## Magnetocrystalline anisotropy per volume, net spin moment per atom and mean nearest-neighbour distance in crystals of four elements

The table lists the magnetocrystalline anisotropy per volume, net spin moment per atom and mean nearest-neighbour distance of 12 crystals of four elements, calculated with LDA in the unnamed plane-wave code.

| crystal | structure | magnetic anisotropy per volume, positive for an easy axis (MJ/m³) | net moment per atom (μB) | mean nearest-neighbour distance (Å) |
|---|---|---|---|---|
| ZnFe2Co4Si | P4/mmm | 0.0 | 1.211 | 2.375 |
| MnAlNiIr | Pmmm | −11.5 | 1.036 | 2.530 |
| CaCoNiSn2 | I-4m2 | 0.1 | 0.117 | 2.618 |
| ZnFe2Co4Si | P4/nmm | 0.1 | 1.207 | 2.363 |
| MnCoRhGe | F-43m | 0.0 | 1.245 | 2.508 |
| MnAlNiRh | Pmmm | −1.2 | 1.077 | 2.503 |
| FeCu3Se2S2 | P-42m | −0.1 | 0.375 | 2.257 |
| FeCu3Se2S2 | Cmm2 | 0.9 | 0.375 | 2.235 |
| MnGaNiRh | Pmmm | −1.5 | 1.080 | 2.518 |
| MnZnNiRh | Pmmm | −0.2 | 1.025 | 2.498 |
| MnInNiRh | Pmmm | −0.9 | 1.118 | 2.624 |
| MnAlNiAu | Pmmm | −1.0 | 0.801 | 2.613 |

At 1.245 μB, the net spin moment per atom of MnCoRhGe is the largest in the table. At 0.117 μB, that of CaCoNiSn2 is the smallest. The table shows no clear relation between net spin moment per atom and magnetocrystalline anisotropy per volume. In MnAlNiRh 1.077 μB, MnGaNiRh 1.080 μB, MnInNiRh 1.118 μB, each step down the group raises the net spin moment per atom.